Below you'll find effective electron mass and electronic permittivity of 11 crystals of three elements, as calculated with AK13 in VASP. Structures came from an earlier relaxation with r2SCAN.

| crystal | electron mass (mₑ) | electronic relative permittivity |
|---|---|---|
| Al2TeSe4 (I4/m) | 0.84 | 6.652 |
| ScAsO4 (Cmmm) | 0.44 | 4.282 |
| Mg3BN3 (P4/mmm) | 0.39 | 4.169 |
| TiIrSb (half-Heusler) | 0.69 | 16.838 |
| NbRuBi (half-Heusler) | 0.32 | 24.197 |
| Ca2MgO3 (P-3m1) | 0.89 | 3.278 |
| ScSbO4 (Cmmm) | 0.45 | 4.024 |
| Ba2Cu2O3 (C2/m) | 1.07 | 3.863 |
| NbRuAs (half-Heusler) | 0.31 | 21.195 |
| NbRuP (half-Heusler) | 0.30 | 20.516 |
| ZrIrSb (half-Heusler) | 0.43 | 15.297 |

There is a tendency for effective electron mass and electronic permittivity to move in opposite directions: where the effective electron mass is larger, the electronic permittivity is usually lower. TiIrSb goes against this: its effective electron mass is larger than that of Mg3BN3 (0.69 mₑ against 0.39 mₑ), yet its electronic permittivity is higher, 16.838 against 4.169. For the 3 entries that contain ruthenium, the mean effective electron mass comes to 0.31 mₑ. The remaining crystals average 0.65 mₑ.